In this example we computed the minimum direct gap, effective hole mass, mean nearest-neighbour distance and density of 6 crystals that contain bromine. Every calculation used vdW-DF-C09 and was run in SIESTA.

| crystal | minimum direct gap (eV) | hole mass (mₑ) | mean nearest-neighbour distance (Å) | density (g/cm³) |
|---|---|---|---|---|
| Cs2BrF (P4/mbm) | 4.4 | 0.97 | 3.0271 | 4.682 |
| SnBr2 (Pnma) | 2.3 | 0.57 | 2.9392 | 5.248 |
| RbAlPBr (Cc) | 2.1 | 1.72 | 2.6478 | 3.115 |
| LiLaBr4 (R-3m) | 1.9 | 1.55 | 2.9191 | 4.773 |
| AuBr (P4_2/ncm) | 1.4 | 0.72 | 2.5170 | 8.722 |
| ScAgBr4 (P2/m) | 1.3 | 0.94 | 2.6767 | 4.769 |

When we sorted the crystals by density, the effective hole mass mostly went the other way: where the density was higher, the effective hole mass was usually smaller. Not all crystals followed this. Compared with Cs2BrF, LiLaBr4 had a higher density, 4.773 g/cm³ against 4.682 g/cm³, and still a larger effective hole mass, 1.55 mₑ against 0.97 mₑ. The density was highest for AuBr at 8.722 g/cm³ and lowest for RbAlPBr at 3.115 g/cm³.